This table gives calculated densities for 20 crystals that contain magnesium. The method is LDA, and the calculations were done in VASP. The mean atomic mass is not a calculated result. It follows from the chemical formula.

```
crystal    structure  mean atomic mass (u)  density (g/cm³)
MgAu3     Cu3Au type                 153.8             15.6
MgW        CsCl type                 104.1             10.8
MgI2        fluorite                  92.7              4.7
LaMg       CsCl type                  81.6              4.8
MgTe        wurtzite                  76.0              3.9
MgTe       NiAs type                  76.0              5.1
Mg3Sb2         P-3m1                  63.3              4.2
SrMg           P-3m1                  56.0              2.6
SrMg            R-3m                  56.0              2.6
BaMgPF        P4/nmm                  52.9              4.2
MgSe            Imm2                  51.6              3.4
MgCu2    cubic Laves                  50.5              6.3
MgS             Imm2                  28.2              2.1
MgSi          P4/mmm                  26.2              2.7
MgF2          rutile                  20.8              3.4
MgO          WC type                  20.2              3.6
LiMg2            R32                  18.5              1.5
MgC2        P4_2/mnm                  16.1              2.2
LiMg            Cmmm                  15.6              1.3
Li3Mg     Cu3Au type                  11.3              1.0
```

The density ranges from 1.0 g/cm³ for Li3Mg to 15.6 g/cm³ for MgAu3. Crystals with a higher mean atomic mass tend to have a higher density as well. Not every crystal fits. MgTe (wurtzite) has the higher mean atomic mass (76.0 u, against 50.5 u for MgCu2) but the lower density (3.9 g/cm³, against 6.3 g/cm³). On average, the atoms of MgTe (wurtzite) weigh more than those of MgCu2. It is still the less dense of the two, since each of its atoms occupies 32.3 Å³, while those of MgCu2 occupy 13.3 Å³.